Results for films that contain sodium, mean nearest-neighbour distance, ionisation energy, surface energy and minimum direct gap

For 13 films that contain sodium, the mean nearest-neighbour distance, ionisation energy, surface energy and minimum direct gap were computed with PBEsol in VASP. The table shows them.

<table>
<tr><th>crystal</th><th>crystal structure</th><th>film</th><th>mean nearest-neighbour distance (Å)</th><th>ionisation energy (eV)</th><th>surface energy (J/m²)</th><th>minimum direct gap (eV)</th></tr>
<tr><td>NaClO3(001)</td><td>P2_1/m</td><td>18.7 Å</td><td>1.70</td><td>6.8</td><td>0.1</td><td>5.04</td></tr>
<tr><td>NaCo2AgO4(010)</td><td>C2/m</td><td>5.7 Å</td><td>1.97</td><td>3.7</td><td>1.5</td><td>0.23</td></tr>
<tr><td>NaSbO2(110)</td><td>C2/c</td><td>9.2 Å</td><td>2.06</td><td>4.0</td><td>0.3</td><td>1.73</td></tr>
<tr><td>Na2Zn2S3(010)</td><td>P2_1/c</td><td>7.1 Å</td><td>2.38</td><td>4.8</td><td>0.4</td><td>2.40</td></tr>
<tr><td>NaBeAs(11-20)</td><td>P6_3/mmc</td><td>9.6 Å</td><td>2.38</td><td>4.6</td><td>0.9</td><td>1.46</td></tr>
<tr><td>Na2MgCl4(100)</td><td>Pbam</td><td>13.7 Å</td><td>2.55</td><td>6.7</td><td>0.3</td><td>3.98</td></tr>
<tr><td>NaInS2(11-20)</td><td>R-3m</td><td>5.7 Å</td><td>2.56</td><td>4.9</td><td>0.6</td><td>1.45</td></tr>
<tr><td>NaInSe2(11-20)</td><td>R-3m</td><td>6.0 Å</td><td>2.69</td><td>4.7</td><td>0.5</td><td>0.95</td></tr>
<tr><td>NaMgAs(101)</td><td>P4/nmm</td><td>11.2 Å</td><td>2.74</td><td>4.8</td><td>0.8</td><td>0.50</td></tr>
<tr><td>NaSbTe2(11-20)</td><td>R-3m</td><td>4.4 Å</td><td>2.85</td><td>4.4</td><td>0.2</td><td>1.55</td></tr>
<tr><td>NaBr(110)</td><td>rock salt</td><td>8.4 Å</td><td>2.86</td><td>6.0</td><td>0.3</td><td>3.69</td></tr>
<tr><td>K3Na2Cl5(100)</td><td>Immm</td><td>6.2 Å</td><td>2.86</td><td>5.7</td><td>0.3</td><td>4.00</td></tr>
<tr><td>NaI(110)</td><td>rock salt</td><td>6.8 Å</td><td>3.14</td><td>5.4</td><td>0.2</td><td>2.97</td></tr>
</table>

As a tendency, a larger minimum direct gap goes with a lower surface energy. An exception is Na2MgCl4(100): its minimum direct gap is larger than that of NaSbTe2(11-20) (3.98 eV against 1.55 eV), yet its surface energy is higher (0.3 J/m² against 0.2 J/m²).